The table below lists the mean nearest-neighbour distance, lattice parameter c, lattice parameter b and density of 10 crystals of space group Pmc2_1. All values were calculated with Stillinger-Weber in LAMMPS 22 Jul 2025.

| crystal | mean nearest-neighbour distance (Å) | c (Å) | b (Å) | density (g/cm³) |
|---|---|---|---|---|
| Cd2SeS | 2.55 | 6.861 | 7.2866 | 5.316 |
| Hg2SeS | 2.56 | 6.893 | 7.3190 | 8.001 |
| Zn2TeSe | 2.51 | 6.806 | 7.2556 | 5.466 |
| ZnCdSe2 | 2.50 | 6.766 | 7.1599 | 5.549 |
| Zn2SeS | 2.38 | 6.419 | 6.8345 | 4.674 |
| HgCdTe2 | 2.80 | 7.469 | 7.9211 | 6.971 |
| ZnCdTe2 | 2.69 | 7.262 | 7.6964 | 5.787 |
| CdZnS2 | 2.39 | 6.495 | 6.8267 | 4.528 |
| ZnCd3Se4 | 2.54 | 6.876 | 7.2895 | 5.654 |
| Hg2TeSe | 2.68 | 7.240 | 7.6906 | 8.185 |

The lattice parameter b and the lattice parameter c tended to rise together: where the lattice parameter b was larger, the lattice parameter c was usually larger as well. This did not hold for Zn2SeS and CdZnS2. The lattice parameter b of Zn2SeS, 6.8345 Å, exceeded that of CdZnS2, 6.8267 Å, but the lattice parameter c of Zn2SeS was smaller, at 6.419 Å against 6.495 Å.